Below are 13 crystals that contain gallium. The elastic constant C33, Young's modulus and elastic constant C11 in the table come from PBEsol calculations run in the unnamed code.

| crystal | C33 (GPa) | Young's modulus (GPa) | C11 (GPa) |
|---|---|---|---|
| Ga4GeSb2Se (I-42m) | 82 | 77 | 81.42 |
| GaCdSbSe (R3m) | 98 | 61 | 87.37 |
| GaInSbAs (R3m) | 105 | 73 | 97.11 |
| SrGa2Au3 (P6/mmm) | 165 | 79 | 112.39 |
| Al2GaSbAs2 (P3m1) | 127 | 88 | 113.32 |
| Ga3Sb2P (I-4m2) | 94 | 89 | 113.64 |
| Ga2AsN (P3m1) | 201 | 114 | 145.47 |
| AlGaPN (R3m) | 255 | 152 | 198.73 |
| Ti2GaPt2Sb (I-42d) | 209 | 157 | 211.44 |
| AlGa3PN3 (P3m1) | 298 | 201 | 257.80 |
| Ga6PN5 (P3m1) | 308 | 205 | 265.88 |
| V2GaC (R3m) | 343 | 330 | 367.10 |
| Sc3GaN4 (R-3m) | 433 | 320 | 424.00 |

There is a tendency for the Young's modulus to be higher where the elastic constant C11 is higher. The trend breaks for GaCdSbSe and Ga4GeSb2Se. Although GaCdSbSe has the higher elastic constant C11 of the two (87.37 GPa and 81.42 GPa), its Young's modulus is lower, at 61 GPa against 77 GPa. The 6 crystals that contain antimony have a mean elastic constant C11 of 117.38 GPa, against 253.05 GPa for the rest.